The table lists lattice parameter b, density and lattice parameter a for 7 crystals of space group P2/c. I calculated every value with vdW-DF-cx, running SIESTA.

```
crystal  b (Å)  density (g/cm³)   a (Å)
SnCl4     7.25              3.2  6.2916
SnI4      8.12              5.6  6.9077
TiBr4     7.58              4.2  6.4422
ZrCl4     7.39              2.8  6.2892
TiCl4     7.22              2.6  6.0895
ZnWO4     5.74              7.8  4.6947
HfCl4     7.37              4.0  6.2736
```

For these crystals, the density does not follow the lattice parameter b in any obvious way. In the series TiCl4 2.6 g/cm³, ZrCl4 2.8 g/cm³, HfCl4 4.0 g/cm³, only one element changes, moving down its group, and the density goes up every time.